Crystals that contain scandium, band gaps

Calculated with HSEsol in VASP 6.6.1, the band gaps of 9 crystals that contain scandium are listed here. The structures used here had been relaxed with rev-vdW-DF2. Mean atomic mass needs no calculation and is derived from the formula.

| crystal | mean atomic mass (u) | band gap (eV) |
|---|---|---|
| Sc3GeSbSe7 (P3m1) | 73.5 | 0.917 |
| Sc2Ge2Te5 (P-3m1) | 97.0 | 1.027 |
| Sc2SnTe4 (R-3m) | 102.7 | 0.000 |
| Sc2Ge2S5 (P-3m1) | 43.9 | 1.320 |
| Sc2SnTe4 (R3m) | 102.7 | 0.000 |
| Sc2SnTe4 (I-4m2) | 102.7 | 0.719 |
| Sc2GeSb2S7 (P-3m1) | 52.5 | 1.022 |
| ScSnSbTe4 (R3m) | 113.7 | 0.594 |
| Sc4GeTe7 (P-3m1) | 95.5 | 1.078 |

Where the mean atomic mass is higher, the band gap is mostly smaller. Sc2Ge2Te5 and Sc3GeSbSe7 go against this tendency. The mean atomic mass of Sc2Ge2Te5 is 97.0 u and that of Sc3GeSbSe7 is 73.5 u, but the band gap of Sc2Ge2Te5, 1.027 eV, is larger than that of Sc3GeSbSe7, 0.917 eV. For the 5 crystals that contain germanium, the band gap averages 1.073 eV. The remaining crystals average 0.328 eV.